# Overview of density, formation energy and mean nearest-neighbour distance for crystals that contain zirconium

You'll find 11 crystals that contain zirconium listed below together with their density, formation energy and mean nearest-neighbour distance, each calculated with PBEsol using VASP 6.6.1.

| crystal | structure | density (g/cm³) | formation energy (eV/atom) | mean nearest-neighbour distance (Å) |
|---|---|---|---|---|
| ZrTa2 | I4/mmm | 13.08 | 0.087 | 2.844 |
| ZrTa2Ge3 | P-3m1 | 10.16 | -0.244 | 2.617 |
| Zr2In3Au3 | Amm2 | 11.82 | -0.367 | 2.915 |
| ZrV2Si2 | I4/mmm | 5.54 | -0.672 | 2.469 |
| ScZr3B2C4 | Amm2 | 5.52 | -0.691 | 1.801 |
| Na4ZrSnSe6 | P1 | 4.39 | -0.981 | 2.706 |
| ZrHf2C3 | P-3m1 | 10.82 | -0.999 | 2.309 |
| Zr2Nb2CN3 | R-3m | 7.72 | -1.347 | 2.228 |
| ZrHf3S8 | Amm2 | 6.19 | -1.377 | 2.514 |
| Zr2Hf2TiN5 | Immm | 9.76 | -1.942 | 2.217 |
| ZrW3O8 | P1 | 10.17 | -2.131 | 2.029 |

If you compare two crystals, the one with the larger mean nearest-neighbour distance usually has the higher formation energy as well. The trend breaks down for ZrHf3S8 and ScZr3B2C4. Although ZrHf3S8 has the larger mean nearest-neighbour distance of the two (2.514 Å and 1.801 Å), its formation energy is lower than that of ScZr3B2C4 (-1.377 eV/atom and -0.691 eV/atom).

Split the table into the 3 crystals that contain hafnium and the rest, and the mean formation energy is -1.439 eV/atom in the first group and -0.793 eV/atom in the second. The formation energy ranges from -2.131 eV/atom for ZrW3O8 up to 0.087 eV/atom for ZrTa2.